The table below lists maximum atomic spin moment and gap between filled and empty levels for 20 point defects in crystals that contain sulfur. All values were calculated with PBEsol in Quantum ESPRESSO.

```
crystal     crystal structure                                                             defect  max. spin moment of an atom (μB)  gap between filled and empty levels (eV)
CaSO4                  Pmn2_1                                        S vacancy, cell of 23 atoms                              1.59                                     1.371
RbSO2F                 P2_1/m                                                            12.5% H                              0.19                                     0.850
MgSO4                    Pnma                                                            6.25% N                              0.43                                     0.837
LiAlS2                    R3m                                       Al vacancy, cell of 27 atoms                              0.24                                     0.473
Cd5SeS4                    Cm                                         Mn-doped, cell of 30 atoms                              3.98                                     0.468
Li3BS3                   Pnma                                         Ge-doped, cell of 28 atoms                              0.16                                     0.453
CsCSN                    Pnma                                         Ga-doped, cell of 32 atoms                              0.55                                     0.405
Zn2Hg2SeS3               P3m1         Se-on-Hg antisite (next to 3 S and 1 Se), cell of 32 atoms                              0.49                                     0.115
WSeS                        –                                   P-doped, sheet, cell of 36 atoms                              0.19                                     0.108
FePS3                       –                                Fe vacancy, sheet, cell of 29 atoms                              0.45                                     0.000
Cu2ZnSnS4                 I-4                    25% Mn, −0.8% biaxial strain in the (001) plane                              3.63                                     0.000
Li2AlInS4                 I-4                         Li vacancy (site 2 of 2), cell of 31 atoms                              0.12                                     0.000
ZnS               zinc blende                                   H interstitial, cell of 33 atoms                              0.11                                     0.000
La2SO2                  P-3m1                     25% As, +3% biaxial strain in the (0001) plane                              0.47                                     0.000
Na3AuS2                  R-3c                                                             25% As                              0.24                                     0.000
K6ZnS4                 P6_3mc                                                           12.5% As                              0.31                                     0.000
Al2CS                     R3m                         Al vacancy (3-fold site), cell of 27 atoms                              0.17                                     0.000
TaCu3S4                 P-43m                                         Br-doped, cell of 32 atoms                              0.24                                     0.000
NaCrS2                   R-3m  P-doped, −3% biaxial strain in the (0001) plane, cell of 28 atoms                              2.60                                     0.000
LaSO                     Cmce                                                            8.33% N                              0.30                                     0.000
```

There is no clear trend between the gap between filled and empty levels and the maximum atomic spin moment here. Mn-doped Cd5SeS4 has the largest maximum atomic spin moment in the table, at 3.98 μB. The H interstitial in ZnS has the smallest, at 0.11 μB.